## Table of maximum lasting d-shell moment and Sommerfeld coefficient for crystals of space group P4/mmm that contain gallium

Using w2dynamics 1.1.5 on the bands of Quantum ESPRESSO 7.5 and PBEsol+DMFT, we obtained the maximum lasting d-shell moment and Sommerfeld coefficient of 11 crystals of space group P4/mmm that contain gallium, listed in the table that follows. Before the calculations reported here, each structure was relaxed with r2SCAN. The DMFT results are for the paramagnetic state at 600 K.

\begin{tabular}{lrr}
\hline
crystal & max. lasting moment of a d shell (μB) & Sommerfeld coefficient γ (mJ/(K²·mol of atoms)) \\
\hline
MnGa2 & 1.51 & 10.556 \\
Ga2CoIr & 0.34 & 2.231 \\
VGa & 0.26 & 2.349 \\
Al4GaCo5 & 0.18 & 1.034 \\
AlGaCo2 & 0.17 & 1.462 \\
AlGaRu2 & 0.15 & 2.415 \\
GaRh5P & 0.12 & 1.895 \\
LuGa5Co & 0.07 & 0.689 \\
GaNi5As & 0.05 & 0.502 \\
GaNi5P & 0.04 & 0.474 \\
GaPd5P & 0.01 & 0.307 \\
\hline
\end{tabular}

The maximum lasting d-shell moment ranges from 0.01 μB for GaPd5P to 1.51 μB for MnGa2. Broadly, where the maximum lasting d-shell moment is larger, the Sommerfeld coefficient is larger too. Compare Ga2CoIr and AlGaRu2. Ga2CoIr has the larger maximum lasting d-shell moment, 0.34 μB against 0.15 μB, yet the Sommerfeld coefficient of Ga2CoIr, at 2.231 mJ/(K²·mol of atoms), is smaller than the 2.415 mJ/(K²·mol of atoms) of AlGaRu2.